Listed below are the distance to the site's neighbours and change in volume per atom of 6 point defects in crystals that contain arsenic, each of them calculated at the r2SCAN+D4 level with the unnamed plane-wave code.

| crystal | crystal structure | defect | mean distance to neighbours (Å) | change in volume (%) |
|---|---|---|---|---|
| Al4SbAs2P | P-42m | N-doped, cell of 64 atoms | 2.0168 | -1.97 |
| AlGa2SbAs2 | P3m1 | 12.5% Zn | 2.5216 | -0.67 |
| In6SbAs5 | Pm | 16.7% Cd | 2.6366 | -0.67 |
| InAs | Imm2 | Cd-doped, +2.25% biaxial strain in the (110) plane, cell of 32 atoms | 2.6737 | -0.59 |
| Ag3AsS4 | Pmn2_1 | Te-doped, cell of 32 atoms | 2.7178 | 2.61 |
| In3AsP2 | P3m1 | Sb-doped, cell of 24 atoms | 2.7499 | 2.68 |

The largest change in volume per atom in the table is found for Sb-doped In3AsP2, namely 2.68 %, and the smallest for N-doped Al4SbAs2P, namely -1.97 %. As a rough tendency, rather than a strict rule, the distance to the site's neighbours is larger for those crystals whose change in volume per atom is larger.